Calculated ionisation energy, band gap and electron affinity for films with (001) faces

This brief covers 9 films with (001) faces. For each, it gives ionisation energy, band gap and electron affinity. The values come from r2SCAN calculations run in the unnamed plane-wave code. The structures were relaxed beforehand with PBEsol.

```
crystal         crystal structure    film  ionisation energy (eV)  band gap (eV)  electron affinity (eV)
NiWO4(001)                   P2/c   9.8 Å                   6.853            1.6                   5.258
WPbS4(001)                 I4_1/a  11.6 Å                   6.306            1.1                   5.204
ZrS2(001)                  P2_1/c   6.2 Å                   6.685            1.5                   5.186
TaInSe2S2(001)             P2_1/c   6.3 Å                   5.921            1.0                   4.881
HfSe2(001)                 P2_1/c  16.2 Å                   5.566            1.2                   4.406
GeTe(001)                  P4/nmm  17.7 Å                   4.585            0.5                   4.109
HfVO4(001)                 P2_1/c   5.1 Å                   5.039            1.0                   4.088
Ti3O5(001)                   Cmcm   5.0 Å                   4.875            1.2                   3.669
HfTiO4(001)                  C2/m  21.6 Å                   6.461            3.0                   3.436
```

No crystal here exceeds NiWO4(001) in ionisation energy, at 6.853 eV. None falls below GeTe(001), at 4.585 eV. The band gap and the ionisation energy tend to rise together. Crystals with a larger band gap mostly have a higher ionisation energy. Not every pair fits. For Ti3O5(001), the band gap is 1.2 eV, larger than the 1.0 eV of TaInSe2S2(001). Its ionisation energy of 4.875 eV is lower than the 5.921 eV of TaInSe2S2(001). Of the crystals listed, 3 contain sulfur. On average, their ionisation energy is 6.304 eV. For the others it is 5.563 eV.